Table of minimum direct gaps for crystals of space group P3m1 that contain selenium

Below are 6 crystals of space group P3m1 that contain selenium with their minimum direct gaps. The values come from calculations with PBEsol, run in Quantum ESPRESSO. The geometries used here were relaxed with another method, rev-vdW-DF2. Mean atomic mass is fixed by the formula. It is not an output of the calculations.

| crystal | mean atomic mass (u) | minimum direct gap (eV) |
|---|---|---|
| ScGe2SbSe5 | 78.54 | 0.63 |
| W4TeSe5S2 | 110.16 | 0.45 |
| WMoTe2Se2 | 115.49 | 0.68 |
| Mo4TeSe5S2 | 80.86 | 0.40 |
| W4Te7Se | 142.29 | 0.64 |
| Mo4Te7Se | 113.00 | 0.63 |

The largest value of the minimum direct gap is 0.68 eV, for WMoTe2Se2. The smallest is 0.40 eV, for Mo4TeSe5S2. The mean atomic mass and the minimum direct gap tend to rise together. A higher mean atomic mass mostly goes with a larger minimum direct gap. The tendency does not hold for W4TeSe5S2 and ScGe2SbSe5. The mean atomic mass of W4TeSe5S2 is higher (110.16 u, against 78.54 u for ScGe2SbSe5). Its minimum direct gap is smaller (0.45 eV, against 0.63 eV).